Below are the calculated longitudinal speed of sound, formation energy, elastic constant C11 and elastic constant C33 of 20 crystals of three elements. All values come from SevenNet-0 calculations in SevenNet 0.13.0.

| crystal | structure | longitudinal speed of sound (km/s) | formation energy (eV/atom) | C11 (GPa) | C33 (GPa) |
|---|---|---|---|---|---|
| ZnSiO3 | R3c | 8.307 | -2.028 | 438 | 325.88 |
| TaRhIr2 | P4/mmm | 4.597 | -0.683 | 386 | 409.70 |
| Co2RhIr | R-3m | 4.957 | 0.064 | 385 | 369.79 |
| PtRhRu2 | P3m1 | 4.807 | 0.061 | 347 | 354.25 |
| FeCo2Ni | P3m1 | 5.692 | 0.069 | 277 | 485.49 |
| MnFe2Ni9 | P-3m1 | 5.456 | -0.046 | 274 | 277.68 |
| Zr2SN | P4/mmm | 6.379 | -1.292 | 259 | 335.01 |
| AlCo2W | P4/mmm | 5.245 | -0.215 | 239 | 328.15 |
| MgGeO2 | R-3m | 6.309 | -1.573 | 213 | 321.18 |
| BeFeNi2 | P4/mmm | 5.057 | -0.205 | 204 | 208.45 |
| TiCo2Ag | P-6m2 | 4.797 | 0.098 | 180 | 231.78 |
| HfFePb | P-62m | 3.327 | 0.142 | 162 | 140.27 |
| GaBi3O6 | R3 | 3.425 | -1.337 | 144 | 75.25 |
| ThSbS | P4/nmm | 3.860 | -1.394 | 126 | 135.06 |
| Al4As3P | P3m1 | 6.029 | -0.525 | 123 | 132.34 |
| Al7Sb2P5 | R3m | 5.974 | -0.460 | 115 | 120.71 |
| Pd3GePb2 | R-3m | 3.045 | -0.271 | 105 | 160.91 |
| LiTlF4 | R-3m | 3.519 | -2.113 | 99 | 73.26 |
| InCu2Sb | P-6m2 | 3.507 | -0.009 | 93 | 115.12 |
| Na5Br4F | I4/mmm | 3.596 | -1.765 | 32 | 49.82 |

In general, the elastic constant C11 is higher where the elastic constant C33 is higher. The tendency fails for FeCo2Ni and ZnSiO3. Although FeCo2Ni has the higher elastic constant C33, 485.49 GPa against 325.88 GPa, its elastic constant C11 of 277 GPa is lower than the 438 GPa of ZnSiO3.